Calculated gap between filled and empty levels and maximum shift of a host atom of point defects in crystals that contain zirconium

The table below lists the gap between filled and empty levels and maximum shift of a host atom of 19 point defects in crystals that contain zirconium, all calculated with PBE in the unnamed plane-wave code.

| crystal | crystal structure | defect | gap between filled and empty levels (eV) | max. shift of a host atom (Å) |
|---|---|---|---|---|
| ZrHf2N4 | Pm | F interstitial, cell of 29 atoms | 0.272 | 0.395 |
| ZrHf2Si4SnO16 | Immm | O vacancy (site 2 of 5), cell of 23 atoms | 0.862 | 0.265 |
| Zr3TiO8 | I-42m | Li interstitial, cell of 25 atoms | 0.000 | 0.300 |
| ZrCoBi | half-Heusler | Bi-on-Zr antisite, cell of 48 atoms | 0.044 | 0.065 |
| ZrHf3O8 | P1 | Hf vacancy (site 1 of 3), cell of 23 atoms | 0.000 | 0.840 |
| Zr3N4 | Fd-3m | N vacancy, cell of 27 atoms | 0.000 | 0.113 |
| ZrTiPb2O6 | I4mm | O vacancy (next to 1 Ti), cell of 29 atoms | 0.087 | 0.150 |
| ZrPdSn | half-Heusler | Sn vacancy, cell of 23 atoms | 0.000 | 0.024 |
| ZrZnF6 | Fm-3m | Zr vacancy, cell of 31 atoms | 0.000 | 0.208 |
| ZrSi2N4 | Pm | Si interstitial, cell of 29 atoms | 0.311 | 1.672 |
| ZrHfSi2O8 | I-4m2 | Hf-on-Si antisite (site 2 of 2), cell of 36 atoms | 4.660 | 0.256 |
| Zr2N2O | P2_1/m | Zr vacancy (4-fold site), cell of 39 atoms | 0.000 | 0.331 |
| Zr2HfSiO8 | Cmmm | Hf vacancy, cell of 47 atoms | 0.000 | 0.314 |
| ZrHfTi2O8 | I-4 | Ti vacancy (site 1 of 2), cell of 23 atoms | 0.185 | 0.290 |
| ZrO2 | Pca2_1 | Zr vacancy, cell of 23 atoms | 0.000 | 0.887 |
| Ba2ZrSnO6 | Fm-3m | O vacancy, cell of 39 atoms | 2.391 | 0.385 |
| ZrSnSe2S2 | – | S vacancy, sheet, cell of 35 atoms | 0.000 | 0.522 |
| ZrHfO4 | Pc | Zr interstitial, cell of 25 atoms | 0.727 | 0.346 |
| ZrTi3O8 | C222 | H interstitial, cell of 37 atoms | 0.000 | 0.281 |

The maximum shift of a host atom does not follow the gap between filled and empty levels in any recognisable way across this set. The maximum shift of a host atom spans a range from 0.024 Å for the Sn vacancy in ZrPdSn to 1.672 Å for the Si interstitial in ZrSi2N4.